The table below lists density of states near the Fermi level and substitution energy for 9 point defects in crystals that contain zirconium. All values were calculated with PBE in SIESTA 5.4.2.

```
crystal	crystal structure	defect	DOS within 0.4 eV of the Fermi level (states/eV per atom)	substitution energy (eV)
ZrMoN2	P-6m2	Cl-doped, cell of 36 atoms	0.481	3.507
ZrTiSi2	Pmn2_1	Bi-doped, cell of 32 atoms	0.405	3.102
ZrSe	NiAs type	Pb-doped, cell of 36 atoms	0.463	3.083
Zr4CN3	Cmmm	S-doped, cell of 32 atoms	0.295	2.138
ZrTi2H3	Ama2	Mo-doped, cell of 24 atoms	0.641	0.609
ZrHf2C3	P-3m1	Ti-doped, cell of 24 atoms	0.148	0.473
ZrNbC2	P4/mmm	Hf-doped, cell of 32 atoms	0.301	-0.155
Zr6CN3	R3	F-doped, cell of 30 atoms	0.522	-0.274
ZrTi2VC4	Pmmm	Nb-doped, cell of 32 atoms	0.310	-0.507
```

The substitution energy ranges from -0.507 eV for Nb-doped ZrTi2VC4 to 3.507 eV for Cl-doped ZrMoN2. Density of states near the Fermi level and substitution energy don't seem to be related here in any clear way. Split the table by whether the crystals contain carbon. The 5 that do average 0.335 eV in substitution energy, the others 2.575 eV. The defects are neutral. Their energies are for atoms exchanged with the pure elements.